Calculated work function and density of states near the Fermi level of films that contain boron

For 16 films that contain boron I calculated the work function and density of states near the Fermi level with LDA, using SIESTA 5.4.2, and the following table sets out the results. The crystal structures had been relaxed beforehand with a different method, PBEsol.

| crystal | crystal structure | film | work function (eV) | DOS within 0.2 eV of the Fermi level (states/eV per atom) |
|---|---|---|---|---|
| FeB4(010) | Pnnm | 5.3 Å | 6.1 | 0.49 |
| Y2AlB6(11-20) | – | 10 Å, Al at the surface | 5.2 | 0.35 |
| MnFe2Ni3B6(010) | – | 9 Å, Mn at the surface | 5.2 | 0.45 |
| RuB2(100) | – | 7 Å, Ru at the surface | 5.1 | 0.30 |
| Mn2Al3B10(10-11) | – | 10 Å, Mn at the surface | 4.9 | 0.34 |
| Co2B(101) | I4/mcm | 4.8 Å | 4.9 | 1.28 |
| FeB(001) | Pnma | 5.9 Å | 4.9 | 0.63 |
| FeCoMoB4(001) | – | 12 Å, Fe at the surface | 4.8 | 0.40 |
| InBSbN(11-20) | R3m | 5.4 Å | 4.7 | 0.31 |
| FeNiB(110) | Fmmm | 3.6 Å | 4.6 | 1.03 |
| AlBPN(010) | Cm | 4.6 Å | 4.4 | 0.30 |
| Ti2Al3B10(10-11) | – | 10 Å, Ti at the surface | 4.4 | 0.42 |
| W2B(101) | I4/mcm | 7.2 Å | 4.3 | 0.56 |
| TaNbB2(010) | Amm2 | 9.8 Å | 4.0 | 0.50 |
| YB2(11-20) | – | 10 Å, Y at the surface | 2.8 | 0.48 |
| Ca5B2C3O5(100) | – | 9 Å, B at the surface | 2.8 | 0.46 |

A plot of work function against density of states near the Fermi level for these crystals would show no clear trend.